The volume per atom and effective electron mass of 10 crystals of space group P3m1 were obtained from LDA calculations performed with CP2K and are collected in the table. Volumes calculated with LDA are usually slightly smaller than measured ones, so the densities come out slightly too high.

```
crystal        volume per atom (Å³)  electron mass (mₑ)
GaAlN2                         10.7               0.264
Mg2ZnCd3Se2S4                  23.9               0.132
Al5BPN5                        10.5               0.648
Ga3InSe2S2                     23.3               0.122
Al2SbAs                        25.3               0.111
MgHgS2                         23.6               0.088
AlGa2N3                        10.9               0.220
In4Se3S                        27.6               0.070
Mg6Te5Se                       31.8               0.190
Al5GaP6                        20.0               0.321
```

Crystals with a larger effective electron mass tend to have a smaller volume per atom. Not every pair fits. For Mg6Te5Se the effective electron mass is 0.190 mₑ and the volume per atom is 31.8 Å³. For MgHgS2 they are 0.088 mₑ and 23.6 Å³. The volume per atom of Mg6Te5Se is larger, although its effective electron mass is larger.